Below are the volume per atom and density of 10 crystals that contain hydrogen, as calculated using MACE-MPA-0+D3(BJ) in MACE 0.3.16. The mean atomic mass is not a calculated result: it follows directly from the chemical formula.

\begin{tabular}{lrrrr}
\hline
crystal & structure & volume per atom (Å³) & mean atomic mass (u) & density (g/cm³) \\
\hline
H4SeCN2 & P-42\_1m & 13.3 & 15.38 & 1.91 \\
LiH & rock salt & 7.4 & 3.97 & 0.89 \\
H4CSN2 & Pmc2\_1 & 10.7 & 9.51 & 1.47 \\
H5SeC9ClO & P-1 & 12.0 & 14.33 & 1.98 \\
RbAlH4 & I-4m2 & 16.1 & 19.41 & 2.00 \\
YHSe & P-6m2 & 16.4 & 56.30 & 5.71 \\
ScHO2 & P6\_3/mmc & 10.0 & 19.49 & 3.23 \\
Mg2SiH2O5 & Imm2 & 11.7 & 15.87 & 2.25 \\
CsCuH2O2 & C2 & 18.2 & 38.41 & 3.51 \\
RbH & rock salt & 25.9 & 43.24 & 2.77 \\
\hline
\end{tabular}

The data suggest that the mean atomic mass is generally higher for crystals with a larger volume per atom. H4SeCN2 and ScHO2 are an exception: the volume per atom of H4SeCN2 is larger (13.3 Å³ against 10.0 Å³), but its mean atomic mass of 15.38 u is lower than that of ScHO2 (19.49 u). At the top of the range for volume per atom is RbH, with 25.9 Å³. At the bottom is LiH, with 7.4 Å³.